This table gives the shear modulus and elastic constant C33 of 13 crystals of space group R-3m as calculated with SevenNet-0 in SevenNet 0.13.0.

```
crystal,shear modulus (GPa),C33 (GPa)
FePd,50,442.0
ZrTaCN,98,400.0
Hf3WC4,117,388.4
Y2ScAlN4,84,331.3
NbCrC2,90,316.2
Nb7Cu6,41,306.4
Mg2SeS,32,118.1
HfSnS4,19,117.4
NaBiO2,30,93.2
NaScF4,28,80.7
LiTlF4,14,73.3
LuScTe2,19,63.9
Ba4ZnCdSn2,6,35.4
```

As a rule, where the elastic constant C33 is higher, the shear modulus is higher too. The tendency does not hold for FePd compared with Hf3WC4. With 442.0 GPa its elastic constant C33 is higher than the 388.4 GPa of Hf3WC4, while its shear modulus of 50 GPa is lower than 117 GPa. The 3 crystals that contain carbon have a mean shear modulus of 102 GPa, the others one of 32 GPa. The highest shear modulus in this set belongs to Hf3WC4 (117 GPa) and the lowest to Ba4ZnCdSn2 (6 GPa).